**Table of volume per atom, maximum zone-centre phonon frequency without LO shift and band gap for crystals that contain aluminium**

The 8 crystals that contain aluminium in the table below were calculated with PBEsol+D3(BJ)-ATM in the unnamed plane-wave code, and for each we give the volume per atom, maximum zone-centre phonon frequency without LO shift and band gap.

```
crystal                   volume per atom (Å³)  max. phonon at Γ, no LO shift (cm⁻¹)  band gap (eV)
AlCu (WC type)                          12.783                                   333            0.0
AlGaIn2Se6 (P-6m2)                      23.635                                   368            0.0
Al3AsP2 (P3m1)                          20.758                                   445            1.2
AlGaIn2S6 (P-6m2)                       20.186                                   460            0.5
AlGaIn2O6 (P-6m2)                       11.097                                   730            1.9
YAlO3 (Imma)                             9.911                                   776            4.4
YAlO3 (I4/mcm)                           9.829                                   803            3.6
YAlO3 (cubic perovskite)                 9.780                                   812            2.8
```

- At the top end of the maximum zone-centre phonon frequency without LO shift values sits YAlO3 (cubic perovskite) with 812 cm⁻¹. At the bottom end is AlCu with 333 cm⁻¹.
- Broadly, where the maximum zone-centre phonon frequency without LO shift is higher, the band gap is larger too.
- One departure concerns YAlO3 (cubic perovskite) and YAlO3 (Imma). With 812 cm⁻¹, YAlO3 (cubic perovskite) has a higher maximum zone-centre phonon frequency without LO shift than YAlO3 (Imma) with 776 cm⁻¹, but its band gap is smaller: 2.8 eV compared with 4.4 eV.
- Going down the group in the series AlGaIn2O6 730 cm⁻¹, AlGaIn2S6 460 cm⁻¹, AlGaIn2Se6 368 cm⁻¹, the maximum zone-centre phonon frequency without LO shift falls at every step.

It is worth keeping in mind that PBEsol+D3(BJ)-ATM usually yields band gaps smaller than the measured ones.